## Crystals that contain platinum: calculated elastic constant C33, elastic constant C12, mean nearest-neighbour distance and Debye temperature

For 12 crystals that contain platinum, the elastic constant C33, elastic constant C12, mean nearest-neighbour distance and Debye temperature were computed with EAM. The program used was LAMMPS. The table summarises the results.

```
crystal            C33 (GPa)  C12 (GPa)  mean nearest-neighbour distance (Å)  elastic Debye temperature (K)
CoNi2Pt (P4mm)           200      120.9                               2.4947                            317
AuPt (WC type)           247      143.0                               2.8110                            180
Co3NiPt (P3m1)           311      190.8                               2.3724                            245
Ni2PdPt (P4mm)           206      131.9                               2.5284                            295
CoPdPt (I4mm)            276      164.2                               2.6096                            306
AlCuPt6 (P4/mmm)         303      223.1                               2.7065                            267
FeNi3Pt4 (P4mm)          226      185.2                               2.5407                            271
Al4NiPt (I422)           125       59.2                               2.6050                            149
Fe2Co3Pt3 (P-4m2)        229      185.0                               2.5668                            280
NiCu6Pt (P4/mmm)         188      128.3                               2.5260                            337
FeCoNiPt (P4/mmm)        174      140.5                               2.4836                            288
Fe2Pd9Pt (P4/mmm)        242      176.9                               2.7042                            305
```

The table suggests a connection between elastic constant C12 and elastic constant C33. Crystals with a higher elastic constant C12 usually show a higher elastic constant C33 as well. The trend does not hold for FeNi3Pt4 and AuPt. Although the elastic constant C12 of FeNi3Pt4 is higher (185.2 GPa compared with 143.0 GPa), its elastic constant C33 of 226 GPa is lower than the 247 GPa of AuPt. Averaged over the 7 crystals that contain nickel, the elastic constant C33 comes to 204 GPa, compared with 259 GPa for the others.